## Results: density and band gap of crystals that contain aluminium

The table below lists the density and band gap of 15 crystals that contain aluminium, all calculated with PBE in VASP.

| crystal | structure | density (g/cm³) | band gap (eV) |
|---|---|---|---|
| Li2AlAuN2 | Pmn2_1 | 6.1 | 0.000 |
| GdAl2GaO6 | R3 | 6.0 | 3.488 |
| AlTlAsP | Pmm2 | 5.4 | 0.000 |
| Sc2AlInN4 | R3m | 5.4 | 0.976 |
| ScAlGaN3 | Cmmm | 5.0 | 0.400 |
| GaAl3As4 | Pm-3m | 4.9 | 0.000 |
| Sc2AlGaN4 | C2/m | 4.9 | 1.142 |
| AlBSb2 | R3m | 4.8 | 0.000 |
| Al3BiAs2 | P3m1 | 4.6 | 0.000 |
| Al3Sb2P | I4/mmm | 4.6 | 0.000 |
| ScAlN2 | I4_1/amd | 4.1 | 0.956 |
| Al3Ga2As4P | R3m | 4.0 | 0.877 |
| Al5BN6 | P1 | 3.1 | 3.585 |
| Al3SbP2 | Imm2 | 3.1 | 0.750 |
| Al3B3AsP5 | Pmm2 | 2.9 | 0.652 |

Set against each other, the density and the band gap of these crystals show no clear connection.